Crystals that contain germanium: volume per atom and effective electron mass

The table lists the volume per atom and effective electron mass of 8 crystals that contain germanium, calculated with PBE in the unnamed code.

```
crystal        structure  volume per atom (Å³)  electron mass (mₑ)
GePN3               Amm2                 12.11                 0.4
Si6GeC7              R3m                 10.74                 0.4
SiGe3N4O2             P1                 13.71                 0.4
SrGeO3               R32                 13.18                 0.3
Hf3GeSn2N8            Pm                 15.87                 0.3
Mg4SiGeSn2O12         R3                 10.40                 0.3
Si5Ge3             P-43m                 21.55                 0.3
Ge2Sn3O10           Cmmm                 11.40                 0.2
```

The largest volume per atom belongs to Si5Ge3 (21.55 Å³), the smallest to Mg4SiGeSn2O12 (10.40 Å³). Sorting by volume per atom gives no clear order in effective electron mass.